Each of the 7 crystals that contain vanadium below appears with its volume per atom and net spin moment per atom. The values come from calculations with PBE in VASP.

| crystal | volume per atom (Å³) | net moment per atom (μB) |
|---|---|---|
| V2ZnSe4 (spinel) | 21.45 | 0.57 |
| VAsO4 (Cmcm) | 12.07 | 0.33 |
| TaVSe5 (C2/m) | 32.36 | 0.11 |
| TiV2Ni9 (R-3m) | 11.35 | 0.04 |
| ScV2SiB (Cmcm) | 14.58 | 0.00 |
| CaVPt (Pbcm) | 20.83 | 0.00 |
| ZrTaV2Co2 (Amm2) | 14.47 | 0.00 |

Across the table, the volume per atom and the net spin moment per atom appear unrelated.